## Calculated minimum direct gaps for crystals of space group R-3

For 10 crystals of space group R-3, the minimum direct gaps were calculated with PBEsol using FLEUR, and the results are given below. Before these calculations, the structures were relaxed with a different method, PBE. The column for mean atomic mass follows from the formula of each crystal and does not depend on the calculations.

| crystal | mean atomic mass (u) | minimum direct gap (eV) |
|---|---|---|
| Li6TeO6 | 20 | 3.42 |
| Li8PbO6 | 24 | 2.42 |
| MgTiO3 | 24 | 3.55 |
| ZnSiO3 | 28 | 3.74 |
| Al2S3 | 30 | 2.35 |
| ZnGeO3 | 37 | 2.21 |
| ZnIn2GeO6 | 46 | 1.11 |
| ZnSnO3 | 46 | 1.30 |
| La2TeO6 | 56 | 3.97 |
| La2WO6 | 62 | 3.09 |

In this table, the minimum direct gap and the mean atomic mass show no clear relation. The minimum direct gap decreases at every step in the series ZnSiO3 3.74 eV, ZnGeO3 2.21 eV, ZnSnO3 1.30 eV, where one element is replaced by the next one down its group. La2TeO6 has the largest minimum direct gap in the table, 3.97 eV, and ZnIn2GeO6 has the smallest, 1.11 eV. On average, the minimum direct gap is 2.09 eV for the 4 crystals that contain zinc and 3.13 eV for the rest.